For 13 point defects in crystals that contain phosphorus, the distance to the site's neighbours and change in volume per atom were calculated with PET-OMat-S in UPET 0.3.1 and are given in the table.

| crystal | crystal structure | defect | mean distance to neighbours (Å) | change in volume (%) |
|---|---|---|---|---|
| CeZnCuP2 | P3m1 | 25% Hf | 3.053 | −3.399 |
| Ga3AsP2 | P3m1 | Si-doped, cell of 24 atoms | 2.388 | 0.819 |
| AlGa5As5P | Pm | Ge-doped, cell of 24 atoms | 2.507 | 0.649 |
| Ga2InAs2P | P3m1 | Si-doped, cell of 24 atoms | 2.389 | −0.215 |
| AlTlAsP | P3m1 | Pb-doped, cell of 36 atoms | 2.700 | 0.447 |
| InP | zinc blende | Be-doped, cell of 32 atoms | 2.249 | −3.257 |
| GaIn4P5 | R3m | 6.67% Si | 2.513 | 0.441 |
| Al3Ga3As4P2 | P3m1 | Ti-doped, cell of 36 atoms | 2.465 | 0.530 |
| Al5Sb2As2P | Cm | Ge-doped, cell of 30 atoms | 2.469 | 0.391 |
| CdP2 | I4_122 | 12.5% Ag | 2.595 | −1.151 |
| In4As3P | Pmm2 | 8.33% Te | 2.929 | 1.888 |
| Al2GaAs2P | Pm | Se-doped, cell of 24 atoms | 2.573 | 1.516 |
| Al2AsP | P-4m2 | Si-doped, cell of 32 atoms | 2.425 | 0.306 |

Among the crystals listed, the distance to the site's neighbours is largest for CeZnCuP2 with 25% Hf at 3.053 Å and smallest for Be-doped InP at 2.249 Å. The change in volume per atom and the distance to the site's neighbours do not appear to be related in any clear way here.